Calculated change in volume per atom and density of states near the Fermi level of niobium-doped crystals

Below are the calculated change in volume per atom and density of states near the Fermi level of 10 niobium-doped crystals. All values were obtained with r2SCAN in VASP 6.6.1.

```
crystal   crystal structure                      defect  change in volume (%)  DOS within 0.4 eV of the Fermi level (states/eV per atom)
TiAl3            Cu3Au type  Nb-doped, cell of 32 atoms                  0.16                                                       0.52
HfTi2CN2               P3m1  Nb-doped, cell of 24 atoms                 −0.78                                                       0.36
TiIr3            Cu3Au type  Nb-doped, cell of 32 atoms                  0.47                                                       0.67
Ta2Si                I4/mcm  Nb-doped, cell of 24 atoms                  0.09                                                       0.55
Au                      fcc  Nb-doped, cell of 27 atoms                  0.22                                                       0.45
WMo3N4                P-3m1  Nb-doped, cell of 32 atoms                  0.35                                                       0.38
Cu                      fcc  Nb-doped, cell of 27 atoms                  2.85                                                       0.42
Au5Sn                   R32  Nb-doped, cell of 24 atoms                  0.16                                                       0.36
ScNi2           cubic Laves  Nb-doped, cell of 24 atoms                 −0.70                                                       0.82
ZrHfTiN3               P3m1  Nb-doped, cell of 24 atoms                  0.80                                                       0.33
```

The highest density of states near the Fermi level in the table belongs to Nb-doped ScNi2, at 0.82 states/eV per atom. The lowest density of states near the Fermi level belongs to Nb-doped ZrHfTiN3, at 0.33 states/eV per atom. No consistent relation between the density of states near the Fermi level and the change in volume per atom is apparent here. Averaged over the 3 crystals that contain nitrogen, the density of states near the Fermi level is 0.36 states/eV per atom, against 0.54 states/eV per atom for the rest.